For this table we calculated the outward shift of the neighbours, defect formation energy and maximum shift of a host atom of 10 indium vacancies in crystals that contain arsenic, using PET-OMat-S as implemented in UPET 0.3.1.

| crystal | crystal structure | defect | mean outward shift of neighbours (Å) | defect formation energy (eV) | max. shift of a host atom (Å) |
|---|---|---|---|---|---|
| In6AsP5 | C222 | In vacancy (next to 4 P), cell of 23 atoms | -0.064 | 4.014 | 0.07 |
| In3AsP2 | P3m1 | In vacancy (next to 4 P), cell of 23 atoms | -0.092 | 3.921 | 0.24 |
| Ga2In2AsP3 | R3m | In vacancy (next to 4 P), cell of 31 atoms | -0.202 | 3.576 | 0.22 |
| Al2In3As2P3 | R3m | In vacancy (site 1 of 3), cell of 29 atoms | -0.256 | 3.461 | 0.40 |
| AlInAs2 | P-4m2 | In vacancy, cell of 31 atoms | -0.294 | 3.213 | 0.34 |
| AlIn3As3P | P3m1 | In vacancy (site 1 of 3), cell of 31 atoms | -0.225 | 3.044 | 0.25 |
| GaIn4As5 | R3m | In vacancy (site 2 of 4), cell of 29 atoms | -0.284 | 2.958 | 0.36 |
| AlGaIn2As4 | R3m | In vacancy (site 2 of 2), cell of 31 atoms | -0.265 | 2.823 | 0.31 |
| Ga3InAs4 | P-43m | In vacancy, cell of 31 atoms | -0.325 | 2.761 | 0.32 |
| In4Sb3As | P-43m | In vacancy, cell of 31 atoms | -0.416 | 2.234 | 0.49 |

Among the crystals in the table, the In vacancy in In6AsP5 has the largest outward shift of the neighbours at -0.064 Å, and the In vacancy in In4Sb3As has the smallest at -0.416 Å. Looking at outward shift of the neighbours and defect formation energy side by side, most crystals with a larger outward shift of the neighbours also show a higher defect formation energy.

The trend does not hold for the In vacancy in AlGaIn2As4 and the In vacancy in AlInAs2. The In vacancy in AlGaIn2As4 has a larger outward shift of the neighbours than the In vacancy in AlInAs2 (-0.265 Å and -0.294 Å). Its defect formation energy of 2.823 eV is still lower than the 3.213 eV of the In vacancy in AlInAs2. Grouping the rows helps here: the crystals that contain phosphorus, 5 in all, have a mean outward shift of the neighbours of -0.168 Å, and the others have a mean of -0.317 Å.